## Calculated work function and surface energy for films with (001) faces

For 7 films with (001) faces, the table gives the work function and surface energy calculated with r2SCAN in the unnamed plane-wave code.

```
crystal      crystal structure    film  work function (eV)  surface energy (J/m²)
AlCo(001)                P2_13   6.9 Å               4.535                   2.47
NiSi(001)                 Pnma   8.3 Å               4.491                   2.06
Al2Ru(001)                Fddd   6.6 Å               4.458                   2.06
TiWO4(001)             P-42_1m  11.6 Å               3.727                   1.70
NbC(001)             rock salt   6.7 Å               3.473                   1.55
BaSi2(001)              P4_332  11.7 Å               3.005                   0.79
Ca2InN(001)               Cmcm   7.5 Å               3.185                   0.71
```

With 4.535 eV, AlCo(001) has the largest work function listed, while BaSi2(001) has the smallest at 3.005 eV. As a rule, a larger work function goes with a higher surface energy in this table, though not in every case. One exception is Ca2InN(001): its work function is larger than that of BaSi2(001) (3.185 eV against 3.005 eV), yet its surface energy is lower (0.71 J/m² against 0.79 J/m²).